Below are 12 crystals of space group C2/m with their Debye temperature and mean nearest-neighbour distance, as calculated using UPET with PET-OMat-S.

| crystal | elastic Debye temperature (K) | mean nearest-neighbour distance (Å) |
|---|---|---|
| CuAu4 | 128 | 2.698 |
| NaLiGa8 | 207 | 2.689 |
| TiIn6W | 228 | 2.982 |
| Cu2Pd5 | 279 | 2.668 |
| Pt6Si3Ge | 287 | 2.499 |
| W5Mo2 | 379 | 2.750 |
| Na2Cu2MoO6 | 421 | 2.009 |
| Fe2Ni3 | 437 | 2.483 |
| Ta4NbCrC4 | 471 | 2.155 |
| ZrTaNb4N6 | 502 | 2.210 |
| Zr2HfCN2 | 580 | 2.281 |
| Sc4AlN5 | 867 | 2.188 |

- Mean nearest-neighbour distance ranges from 2.009 Å for Na2Cu2MoO6 up to 2.982 Å for TiIn6W.
- As a general tendency, a larger mean nearest-neighbour distance goes with a lower Debye temperature in this table.
- Against the tendency, Zr2HfCN2 shows a larger mean nearest-neighbour distance than Na2Cu2MoO6 (2.281 Å vs. 2.009 Å), while its Debye temperature is higher (580 K vs. 421 K).
- With a mean nearest-neighbour distance of 2.210 Å for ZrTaNb4N6 and 2.188 Å for Sc4AlN5, the two are close in mean nearest-neighbour distance. Their Debye temperatures, 502 K and 867 K, are not.